**Computed volume per atom and Poisson's ratio for crystals that contain cadmium**

Here we summarize rev-vdW-DF2 calculations in CP2K of the volume per atom and Poisson's ratio for 8 crystals that contain cadmium.

| crystal | volume per atom (Å³) | Poisson's ratio |
|---|---|---|
| ScCd (CsCl type) | 21.808 | 0.30 |
| CdO (rock salt) | 13.492 | 0.34 |
| CsCdBr3 (cubic perovskite) | 34.335 | 0.29 |
| YCd3 (Fm-3m) | 22.876 | 0.33 |
| CdHgS2 (P3m1) | 26.272 | 0.38 |
| CdBr2 (R-3m) | 29.740 | 0.29 |
| CdI2 (R-3m) | 37.277 | 0.28 |
| CdCl2 (R-3m) | 25.448 | 0.29 |

As a rule, the Poisson's ratio is lower where the volume per atom is larger, with some exceptions. One exception is CdHgS2, with a volume per atom of 26.272 Å³ and a Poisson's ratio of 0.38, compared with ScCd, with a volume per atom of 21.808 Å³ and a Poisson's ratio of 0.30. Its volume per atom is larger, but its Poisson's ratio is higher. In this table, CdHgS2 has the highest Poisson's ratio, at 0.38, and CdI2 the lowest, at 0.28.